Substitution energy and distance to the site's neighbours of phosphorus-doped crystals that contain sulfur

Calculated substitution energy and distance to the site's neighbours of 13 phosphorus-doped crystals that contain sulfur are given below. Method: PET-MAD-S 1.6. Program: UPET.

```
crystal      crystal structure                            defect  substitution energy (eV)  mean distance to neighbours (Å)
Pb3TeSeS                  P3m1         P-doped, cell of 24 atoms                     1.219                            3.025
La2SeS                  P4/mmm         P-doped, cell of 32 atoms                     0.924                            2.960
Pb3SeS2                 I4/mmm         P-doped, cell of 30 atoms                     1.527                            2.923
Sn2Pb5Se3S4                 C2         P-doped, cell of 28 atoms                     1.187                            2.888
Na4CaCS                  P-6m2         P-doped, cell of 28 atoms                     2.924                            2.863
ZrSnTeS3                     –  P-doped, sheet, cell of 36 atoms                     2.186                            2.534
Cd2TeS                   P-4m2         P-doped, cell of 32 atoms                     1.179                            2.489
CdHgTeS                    R3m         P-doped, cell of 28 atoms                     1.014                            2.485
ZnCd3SeS3                 Pmm2         P-doped, cell of 32 atoms                     2.083                            2.431
Ti4TeSe3S4                   –  P-doped, sheet, cell of 36 atoms                     1.623                            2.413
Zn5CdS6                   P3m1         P-doped, cell of 36 atoms                     2.127                            2.338
PdS                     P4_2/m         P-doped, cell of 32 atoms                     0.652                            2.313
Cu2ZnSnS4                  I-4         P-doped, cell of 32 atoms                     1.220                            2.300
```

The substitution energy of P-doped Na4CaCS, 2.924 eV, is the highest in the table. That of P-doped PdS, 0.652 eV, is the lowest. In this table, distance to the site's neighbours does not follow substitution energy in any clear way. Similar substitution energy, different distance to the site's neighbours: P-doped Pb3TeSeS (1.219 eV, 3.025 Å) and P-doped Cu2ZnSnS4 (1.220 eV, 2.300 Å).